Work function, density of states near the Fermi level and mean nearest-neighbour distance across films with (110) faces

Below are the work function, density of states near the Fermi level and mean nearest-neighbour distance of 10 films with (110) faces, each calculated with PBE using Quantum ESPRESSO.

```
crystal         crystal structure                     film  work function (eV)  DOS within 0.2 eV of the Fermi level (states/eV per atom)  mean nearest-neighbour distance (Å)
NbW(110)                        –    9 Å, W at the surface                4.67                                                      0.869                               2.6727
RhRe(110)                  P4/mmm                    7.6 Å                4.80                                                      0.921                               2.5605
ZrTiN2(110)                P4/mmm                   11.1 Å                2.43                                                      0.423                               2.1645
TiRu(110)                       –   9 Å, Ti at the surface                4.55                                                      0.725                               2.6004
TaMo2(110)                   Fmmm                    5.3 Å                4.03                                                      1.109                               2.5433
Pd(110)                       fcc                   11.1 Å                4.78                                                      2.317                               2.7320
TaNb(110)                       –   9 Å, Ta at the surface                4.74                                                      1.509                               2.7819
LiGaCuPTe(110)                  –  10 Å, Cu at the surface                4.94                                                      0.289                               2.4787
AlPd(110)               CsCl type                    8.7 Å                4.76                                                      0.405                               2.6048
Ta2W2Mo(110)                 I4mm                    4.6 Å                4.55                                                      1.419                               2.6131
```

The highest density of states near the Fermi level in the table belongs to Pd(110), at 2.317 states/eV per atom, and the lowest to LiGaCuPTe(110), at 0.289 states/eV per atom. As a rule, the mean nearest-neighbour distance is larger where the density of states near the Fermi level is higher, with some exceptions. TaMo2(110) and AlPd(110) do not fit the tendency. With 1.109 states/eV per atom against 0.405 states/eV per atom, TaMo2(110) has the higher density of states near the Fermi level, while its mean nearest-neighbour distance of 2.5433 Å is smaller than the 2.6048 Å of AlPd(110).